Computed band gap and Poisson's ratio for crystals of space group R3 that contain oxygen

For 9 crystals of space group R3 that contain oxygen, the band gap and Poisson's ratio were computed with PBE using the unnamed plane-wave code, and the results are given in the table.

```
crystal      band gap (eV)  Poisson's ratio
Mg2HfSnO6             3.68             0.26
Mg2HfSiO6             4.80             0.26
Mg2TiSiO6             3.40             0.27
Mg2ZrSiO6             4.66             0.26
YScAlBiO6             2.65             0.31
Ga3InO6               1.88             0.32
Al3GaIn4O12           2.16             0.28
AlGa3O6               3.04             0.30
AlGa2InO6             2.43             0.30
```

A mean Poisson's ratio of 0.26 is found for the 4 crystals that contain magnesium, against 0.30 for all others in the table. A larger band gap tends to go with a lower Poisson's ratio, although the relation is not strict. Against this tendency, the Poisson's ratio of YScAlBiO6 is higher than that of Al3GaIn4O12, 0.31 as opposed to 0.28, even though YScAlBiO6 has the larger band gap of the two (2.65 eV as opposed to 2.16 eV).